This table gives the Fermi velocity and density of states near the Fermi level of 14 crystals that contain silicon, as obtained from TPSS calculations carried out in VASP. The crystal structures used here had been relaxed beforehand with r2SCAN. The mean atomic mass in the table is not a result of the calculations. It follows directly from the chemical formula.

```
crystal   structure  mean Fermi velocity (×10⁵ m/s)  mean atomic mass (u)  DOS within 0.2 eV of the Fermi level (states/eV per atom)
Au3Si         Fm-3m                          11.633                154.75                                                       0.18
La2InSi        Amm2                           2.258                105.18                                                       1.02
HfTaSi2        R-3m                           4.689                103.90                                                       0.53
HfWSiC          R3m                           3.607                100.61                                                       0.30
HfTaSiC         R3m                           3.973                 99.88                                                       0.64
La2SiGe        Amm2                           3.033                 94.63                                                       0.88
TaNbSi2        R-3m                           4.910                 82.51                                                       0.63
HfNbSi2        R-3m                           4.057                 81.89                                                       0.56
ZrMoSiGe       Pmmm                           5.502                 71.97                                                       0.55
Zr2SiGe        Pmmm                           4.219                 70.79                                                       0.41
HfVSiC          R3m                           3.162                 67.38                                                       0.60
TiMoSi2        Pmm2                           5.238                 50.00                                                       0.46
Ti2SiGe        Pmmm                           3.752                 49.11                                                       0.59
TiMoSiC         R3m                           3.433                 45.98                                                       0.77
```

The Fermi velocity is highest for Au3Si (11.633 ×10⁵ m/s) and lowest for La2InSi (2.258 ×10⁵ m/s). In most cases, a higher density of states near the Fermi level goes together with a lower Fermi velocity. The trend does not hold for TaNbSi2 and HfWSiC. Although TaNbSi2 has the higher density of states near the Fermi level of the two (0.63 states/eV per atom against 0.30 states/eV per atom), its Fermi velocity is higher than that of HfWSiC (4.910 ×10⁵ m/s against 3.607 ×10⁵ m/s).